The density and volume per atom of 10 crystals of the CsCl type were obtained from PBE+D3 calculations run in CP2K, and the results are tabulated here. The mean atomic mass was obtained from the formula of each crystal, not from the calculations.

| crystal | density (g/cm³) | volume per atom (Å³) | mean atomic mass (u) |
|---|---|---|---|
| BaCd | 5.427 | 38.2 | 124.9 |
| SrMg | 2.540 | 36.6 | 56.0 |
| BaHg | 7.878 | 35.6 | 169.0 |
| RbAu | 6.976 | 33.6 | 141.2 |
| SrHg | 7.670 | 31.2 | 144.1 |
| InTe | 7.028 | 28.6 | 121.2 |
| InSn | 7.111 | 27.3 | 116.8 |
| CaHg | 7.605 | 26.3 | 120.3 |
| LiAu | 12.054 | 14.0 | 102.0 |
| ZnCu | 8.617 | 12.4 | 64.5 |

The volume per atom ranged from 12.4 Å³ for ZnCu to 38.2 Å³ for BaCd. Where the density was higher, the volume per atom was usually smaller. One counterexample was BaHg, whose density of 7.878 g/cm³ was higher than that of InTe, at 7.028 g/cm³. Its volume per atom, 35.6 Å³, was nevertheless larger than the 28.6 Å³ found for InTe. Although BaHg had the larger volume per atom, it was the denser of the two, because its atoms were heavier on average (169.0 u against 121.2 u for InTe). A further exception was found for SrHg and InSn: SrHg had the higher density (7.670 g/cm³ against 7.111 g/cm³), yet its volume per atom was larger than that of InSn (31.2 Å³ against 27.3 Å³). For SrHg the mean atomic mass was 144.1 u, and for InSn it was 116.8 u. This difference made SrHg the denser of the two, even though its volume per atom was larger. The series CaHg 26.3 Å³, SrHg 31.2 Å³, BaHg 35.6 Å³ differed in one element only, taken from successive rows of one group. Each step down gave a higher volume per atom.